For each of 10 point defects in crystals that contain selenium, the following table gives the gap between filled and empty levels and defect formation energy as calculated with PBEsol in VASP.

| crystal | crystal structure | defect | gap between filled and empty levels (eV) | defect formation energy (eV) |
|---|---|---|---|---|
| Mg2SeS | Cm | Se-on-S antisite (site 1 of 3), cell of 36 atoms | 2.776 | 0.411 |
| Mn2SeS | R-3m | Se-on-S antisite, cell of 28 atoms | 0.198 | 0.482 |
| CdCu2GeSe4 | I-42m | Se vacancy, cell of 31 atoms | 0.118 | 1.873 |
| Ge4Te2SeS | Pm | Se interstitial, −1.5% biaxial strain in the (010) plane, cell of 33 atoms | 0.046 | 1.137 |
| SnPb4Se5 | R-3m | Sn-on-Se antisite (site 2 of 3), cell of 30 atoms | 0.000 | 2.518 |
| InAgSe2 | I-42d | In vacancy, cell of 31 atoms | 0.000 | 3.293 |
| SnPbSe2 | P4/mmm | Se-on-Pb antisite, cell of 32 atoms | 0.000 | 2.354 |
| AlCuSe2 | I-42d | Al-on-Se antisite, cell of 32 atoms | 0.000 | 3.698 |
| HfSe2 | – | Se vacancy, sheet, cell of 35 atoms | 0.000 | 0.965 |
| NaSbTeSe | R3m | Se-on-Na antisite, cell of 28 atoms | 0.000 | 2.463 |

Of all entries, the Se-on-S antisite in Mg2SeS has the lowest defect formation energy at 0.411 eV, whereas the Al-on-Se antisite in AlCuSe2 reaches 3.698 eV, the highest defect formation energy listed. Moving to entries with a larger gap between filled and empty levels, one usually finds that the defect formation energy is lower.

An exception is the Se vacancy in CdCu2GeSe4: its gap between filled and empty levels (0.118 eV) is larger than that of the Se vacancy in HfSe2 (0.000 eV), yet its defect formation energy, 1.873 eV, is higher than that of the Se vacancy in HfSe2 (0.965 eV). On average, crystals that contain sulfur (3 of them) show a defect formation energy of 0.677 eV, and the others one of 2.452 eV. The defects are neutral, and their energies refer to atoms exchanged with the pure elements.